Calculated values of surface energy relative to the bulk and H2, electron affinity, band gap and ionisation energy for 6 films with (11-20) faces that contain germanium are given below. All runs used PBEsol in GPAW.

| crystal | crystal structure | film | surface energy against bulk and H2 (J/m²) | electron affinity (eV) | band gap (eV) | ionisation energy (eV) |
|---|---|---|---|---|---|---|
| SiGe(11-20) | wurtzite | 3.9 Å, H-capped | 0.254 | 2.62 | 2.90 | 5.52 |
| Ge(11-20) | P6_3/mmc | 6.0 Å, H-capped | 0.363 | 3.06 | 1.90 | 4.95 |
| SiGe2Sn(11-20) | R3m | 4.1 Å, H-capped | 0.274 | 3.12 | 1.83 | 4.95 |
| Ge2Sn(11-20) | P-3m1 | 4.2 Å, H-capped | 0.364 | 3.32 | 1.60 | 4.91 |
| SiGe3(11-20) | P3m1 | 9.9 Å, H-capped | 0.318 | 3.43 | 1.08 | 4.51 |
| Si3Ge(11-20) | R3m | 9.7 Å, H-capped | 0.220 | 3.65 | 0.93 | 4.58 |

At the top of the range for band gap stood SiGe(11-20) with 2.90 eV, and at the bottom stood Si3Ge(11-20) with 0.93 eV. The order of the crystals by electron affinity was the exact reverse of their order by band gap.